Calculated values (PET-OMAD-S, UPET) of the bulk modulus, lattice parameter a and elastic constant C44 for 8 crystals of space group Pm-3n follow.

```
crystal  bulk modulus (GPa)  a (Å)  C44 (GPa)
Ta3Pb                173.75   5.30         22
Ta3Sn                179.16   5.25         42
Nb3Rh                182.85   5.11         58
Ta3Ge                184.21   5.11         63
Ta3Au                194.79   5.18         45
AlMo3                227.31   4.92        113
V3Ir                 235.15   4.73        100
Mo3Si                247.80   4.86        114
```

Where the elastic constant C44 is higher, the lattice parameter a is mostly smaller. The tendency fails for AlMo3 and V3Ir. Although AlMo3 has the higher elastic constant C44 (113 GPa against 100 GPa), its lattice parameter a is larger (4.92 Å against 4.73 Å). The mean elastic constant C44 is 43 GPa among the 4 crystals that contain tantalum and 96 GPa among the rest. In the series Ta3Ge 63 GPa, Ta3Sn 42 GPa, Ta3Pb 22 GPa, the elastic constant C44 decreases at every step down the group. Elastic constant C44 ranges from 22 GPa for Ta3Pb to 114 GPa for Mo3Si.